## Table of density of states near the Fermi level and maximum atomic spin moment for lead-doped crystals

I calculated density of states near the Fermi level and maximum atomic spin moment for 7 lead-doped crystals with r2SCAN, using VASP 6.6.1. The results are collected in the table below.

| crystal | crystal structure | defect | DOS within 0.4 eV of the Fermi level (states/eV per atom) | max. spin moment of an atom (μB) |
|---|---|---|---|---|
| MnGaCo2 | Heusler | Pb-doped, cell of 32 atoms | 0.80 | 3.2 |
| GaFe | CsCl type | Pb-doped, cell of 32 atoms | 0.77 | 2.6 |
| Fe6Ge2B | P-62m | Pb-doped, cell of 27 atoms | 0.48 | 2.6 |
| ZrGaCo2 | Heusler | Pb-doped, cell of 32 atoms | 0.47 | 0.9 |
| Al2GaCo3 | P4/mmm | Pb-doped, cell of 24 atoms | 0.43 | 0.7 |
| VO2 | P4_2/mnm | Pb-doped, cell of 24 atoms | 0.35 | 1.3 |
| Al2CoAg | P4/mmm | Pb-doped, cell of 32 atoms | 0.24 | 0.8 |

I find the largest maximum atomic spin moment for Pb-doped MnGaCo2 (3.2 μB) and the smallest for Pb-doped Al2GaCo3 (0.7 μB). In most cases I see a higher density of states near the Fermi level go along with a larger maximum atomic spin moment. Pb-doped VO2 and Pb-doped ZrGaCo2 are an exception. Pb-doped VO2 has the larger maximum atomic spin moment (1.3 μB against 0.9 μB). Yet its density of states near the Fermi level is lower, at 0.35 states/eV per atom against 0.47 states/eV per atom.